For 10 crystals of space group P-4m2, the table reports density and elastic constant C33 as obtained from calculations with WC. These calculations were carried out in SIESTA. The mean atomic mass requires no calculation beyond the formula of each crystal.

| crystal | mean atomic mass (u) | density (g/cm³) | C33 (GPa) |
|---|---|---|---|
| GaInN2 | 53.14 | 6.482 | 206.0 |
| LiHgSnSb2 | 113.95 | 6.327 | 37.5 |
| ZnCdO2 | 52.45 | 6.242 | 144.9 |
| TlCuS2 | 83.01 | 6.182 | 78.2 |
| MgZnCd2O4 | 47.31 | 5.611 | 131.8 |
| Ga3CuP2Se2 | 61.58 | 4.793 | 111.3 |
| AlInSbP | 73.63 | 4.457 | 85.4 |
| MgZnO2 | 30.42 | 4.210 | 142.8 |
| Si3Sn | 50.74 | 3.567 | 120.4 |
| Si3Ge | 39.22 | 3.096 | 141.5 |

The data show a tendency for the elastic constant C33 and the mean atomic mass to move in opposite directions. A crystal with a higher elastic constant C33 mostly has a lower mean atomic mass. The trend does not hold for GaInN2 relative to MgZnCd2O4. The elastic constant C33 is higher for GaInN2 (206.0 GPa) than for MgZnCd2O4 (131.8 GPa). The mean atomic mass of GaInN2 (53.14 u) is nonetheless higher than that of MgZnCd2O4 (47.31 u). Across the table, the elastic constant C33 is highest for GaInN2 and lowest for LiHgSnSb2. The two values are 206.0 GPa and 37.5 GPa.

Such results say nothing about whether each crystal can actually be made. Some of the crystals have so far been described only on paper.